Effective electron mass, volume per atom and band gap of crystals that contain rubidium

Below you'll find the effective electron mass, volume per atom and band gap of 9 crystals that contain rubidium. Everything was calculated in SIESTA at the LDA level.

| crystal | electron mass (mₑ) | volume per atom (Å³) | band gap (eV) |
|---|---|---|---|
| RbMgBO3 (P6_3/mmc) | 0.41 | 11.23 | 4.260 |
| RbHf2AlO6 (P4/mmm) | 0.48 | 13.80 | 2.273 |
| RbHf2AlSO5 (Pmmm) | 0.45 | 15.63 | 1.771 |
| RbH (rock salt) | 0.39 | 24.50 | 2.423 |
| Rb2PdC2 (P-3m1) | 0.41 | 24.61 | 1.608 |
| Rb2TeBrCl5 (I4mm) | 0.39 | 27.60 | 1.838 |
| RbInS2 (I-42d) | 0.29 | 28.06 | 1.782 |
| Rb2TeBr3Cl3 (Fmm2) | 0.34 | 29.16 | 1.593 |
| Rb3Ge3I6BrCl2 (Cm) | 0.08 | 34.37 | 0.349 |

Rb3Ge3I6BrCl2 has the largest volume per atom here, 34.37 Å³. At the other end is RbMgBO3, with 11.23 Å³. Crystals with a larger volume per atom mostly have a smaller effective electron mass.

One exception is RbHf2AlSO5 against RbMgBO3: RbHf2AlSO5 has the larger volume per atom (15.63 Å³ versus 11.23 Å³), but its effective electron mass is larger, 0.45 mₑ versus 0.41 mₑ. The 3 crystals that contain oxygen have a mean volume per atom of 13.55 Å³, the rest 28.05 Å³. These calculations don't show which of the crystals can be made. A few of them are known only on paper.